Table of density of states near the Fermi level and Fermi velocity for crystals of two elements

Using VASP 6.6.1 and LDA, the density of states near the Fermi level and Fermi velocity were calculated for 14 crystals of two elements, as listed in the table below. The structures used here come from an earlier relaxation with PBEsol. The mean atomic mass needs no calculation, since the formula alone fixes it.

```json
[
  {"crystal": "YBi (rock salt)", "mean atomic mass (u)": 148.94, "DOS within 0.2 eV of the Fermi level (states/eV per atom)": 0.2, "mean Fermi velocity (×10⁵ m/s)": 7.31},
  {"crystal": "MnS (NiAs type)", "mean atomic mass (u)": 43.50, "DOS within 0.2 eV of the Fermi level (states/eV per atom)": 0.5, "mean Fermi velocity (×10⁵ m/s)": 2.32},
  {"crystal": "RhTe2 (CdI2 type)", "mean atomic mass (u)": 119.37, "DOS within 0.2 eV of the Fermi level (states/eV per atom)": 0.5, "mean Fermi velocity (×10⁵ m/s)": 6.53},
  {"crystal": "AgRu (R-3m)", "mean atomic mass (u)": 104.47, "DOS within 0.2 eV of the Fermi level (states/eV per atom)": 1.3, "mean Fermi velocity (×10⁵ m/s)": 3.76},
  {"crystal": "NiTe (NiAs type)", "mean atomic mass (u)": 93.15, "DOS within 0.2 eV of the Fermi level (states/eV per atom)": 0.6, "mean Fermi velocity (×10⁵ m/s)": 5.08},
  {"crystal": "MnSe (NiAs type)", "mean atomic mass (u)": 66.95, "DOS within 0.2 eV of the Fermi level (states/eV per atom)": 0.9, "mean Fermi velocity (×10⁵ m/s)": 3.47},
  {"crystal": "AgRu (CsCl type)", "mean atomic mass (u)": 104.47, "DOS within 0.2 eV of the Fermi level (states/eV per atom)": 1.4, "mean Fermi velocity (×10⁵ m/s)": 3.76},
  {"crystal": "VP (NiAs type)", "mean atomic mass (u)": 40.96, "DOS within 0.2 eV of the Fermi level (states/eV per atom)": 0.6, "mean Fermi velocity (×10⁵ m/s)": 2.50},
  {"crystal": "In3Ag (I4/mmm)", "mean atomic mass (u)": 113.08, "DOS within 0.2 eV of the Fermi level (states/eV per atom)": 0.4, "mean Fermi velocity (×10⁵ m/s)": 12.79},
  {"crystal": "LiIr3 (Imm2)", "mean atomic mass (u)": 145.90, "DOS within 0.2 eV of the Fermi level (states/eV per atom)": 0.7, "mean Fermi velocity (×10⁵ m/s)": 4.35},
  {"crystal": "ZrCu (R-3m)", "mean atomic mass (u)": 77.39, "DOS within 0.2 eV of the Fermi level (states/eV per atom)": 1.0, "mean Fermi velocity (×10⁵ m/s)": 4.01},
  {"crystal": "Ta2C (R-3m)", "mean atomic mass (u)": 124.64, "DOS within 0.2 eV of the Fermi level (states/eV per atom)": 0.6, "mean Fermi velocity (×10⁵ m/s)": 3.89},
  {"crystal": "VPd3 (I4/mmm)", "mean atomic mass (u)": 92.55, "DOS within 0.2 eV of the Fermi level (states/eV per atom)": 0.9, "mean Fermi velocity (×10⁵ m/s)": 2.81},
  {"crystal": "NbMo2 (Fmmm)", "mean atomic mass (u)": 94.94, "DOS within 0.2 eV of the Fermi level (states/eV per atom)": 0.5, "mean Fermi velocity (×10⁵ m/s)": 8.11}
]
```

Crystals with a higher Fermi velocity mostly have a higher mean atomic mass as well. NbMo2 does not fit this tendency. Its Fermi velocity is higher than that of Ta2C (8.11 ×10⁵ m/s against 3.89 ×10⁵ m/s), yet its mean atomic mass is lower (94.94 u against 124.64 u). Looking at the Fermi velocity, MnS is at the low end of the table with 2.32 ×10⁵ m/s and In3Ag at the high end with 12.79 ×10⁵ m/s.